Point defects in crystals that contain hafnium: change in volume per atom, distance to the site's neighbours and density of states near the Fermi level

This log entry collects the change in volume per atom, distance to the site's neighbours and density of states near the Fermi level of 13 point defects in crystals that contain hafnium, calculated at the LDA level in VASP.

| crystal | crystal structure | defect | change in volume (%) | mean distance to neighbours (Å) | DOS within 0.4 eV of the Fermi level (states/eV per atom) |
|---|---|---|---|---|---|
| Hf2Ru2AsP | P-6 | Si-doped, cell of 36 atoms | −0.20 | 2.6209 | 0.473 |
| HfMoCN | P3m1 | 11.1% Sn | 1.98 | 2.3281 | 0.430 |
| Hf8C5 | R-3m | 12.5% Zr | 0.62 | 2.2690 | 0.427 |
| HfMoCO | P3m1 | 25% Nb | −1.02 | 2.2669 | 0.409 |
| Hf3MoN4 | Pmn2_1 | 16.7% Nb | −1.16 | 2.2002 | 0.350 |
| HfNbCN | R3m | O-doped, cell of 28 atoms | 0.27 | 2.3145 | 0.318 |
| HfTi2CN2 | P-3m1 | W-doped, cell of 24 atoms | 0.27 | 2.1644 | 0.315 |
| HfWN | P31m | 11.1% C | 0.33 | 2.1556 | 0.307 |
| HfTa2C3 | Immm | Si-doped, −1.5% biaxial strain in the (001) plane, cell of 30 atoms | 1.73 | 2.3826 | 0.277 |
| ZrHf3N4 | Imm2 | 16.7% Bi | 5.07 | 2.4290 | 0.273 |
| ZrHf2TiSi8 | Pm | Ga-doped, cell of 24 atoms | 0.46 | 2.6786 | 0.222 |
| Hf4C3N | Pm-3m | B-doped, cell of 32 atoms | 0.63 | 2.3074 | 0.190 |
| HfC | rock salt | 12.5% Nb | −1.36 | 2.2524 | 0.170 |

Of all entries, Si-doped Hf2Ru2AsP comes out with the highest density of states near the Fermi level (0.473 states/eV per atom) and HfC with 12.5% Nb with the lowest density of states near the Fermi level (0.170 states/eV per atom). Plotted against each other, change in volume per atom and density of states near the Fermi level scatter without a clear trend in this set. Hf8C5 with 12.5% Zr and B-doped Hf4C3N have nearly the same change in volume per atom (0.62 % and 0.63 %), but their density of states near the Fermi level differs clearly: 0.427 states/eV per atom against 0.190 states/eV per atom. Mean density of states near the Fermi level: 0.396 states/eV per atom for the 3 crystals that contain molybdenum, 0.297 states/eV per atom for all others.